The band gap, extinction coefficient at 193 nm, refractive index at 193 nm and reflectance at 589 nm of crystals of three elements from calculation

Listed in the table are the band gap, extinction coefficient at 193 nm, refractive index at 193 nm and reflectance at 589 nm of 9 crystals of three elements, computed with LDA using the Elk code. Keep in mind that a different method, HSE06, was used to relax the crystal structures before these calculations were done.

| crystal | structure | band gap (eV) | extinction coefficient at 193 nm | refractive index at 193 nm | reflectance at 589 nm (%) |
|---|---|---|---|---|---|
| Ba2SnO4 | I4/mmm | 2.731 | 1.05 | 2.319 | 14 |
| MgSiO3 | R-3 | 6.190 | 0.06 | 2.138 | 8 |
| CaHF | half-Heusler | 4.339 | 0.64 | 2.072 | 8 |
| CaAg2S2 | P-3m1 | 0.611 | 1.78 | 1.944 | 25 |
| Ca4H3F5 | P-43m | 4.492 | 0.53 | 1.883 | 7 |
| Ca4H7F | P-43m | 0.773 | 1.02 | 1.683 | 13 |
| RbCdF3 | cubic perovskite | 2.873 | 0.62 | 1.665 | 6 |
| NaCdF3 | cubic perovskite | 2.349 | 0.50 | 1.372 | 4 |
| Ge3PbTe4 | R3m | 0.502 | 1.62 | 0.793 | 62 |

At one end of the range is MgSiO3, whose band gap is largest in the table at 6.190 eV, and at the other end is Ge3PbTe4, whose band gap is smallest, at 0.502 eV. As a rule, though not without exceptions, the crystals whose extinction coefficient at 193 nm is higher have a smaller band gap. Not every pair follows this pattern. Compare CaHF and NaCdF3: CaHF has the higher extinction coefficient at 193 nm, 0.64 to 0.50, and still its band gap, 4.339 eV, is larger than the 2.349 eV of NaCdF3.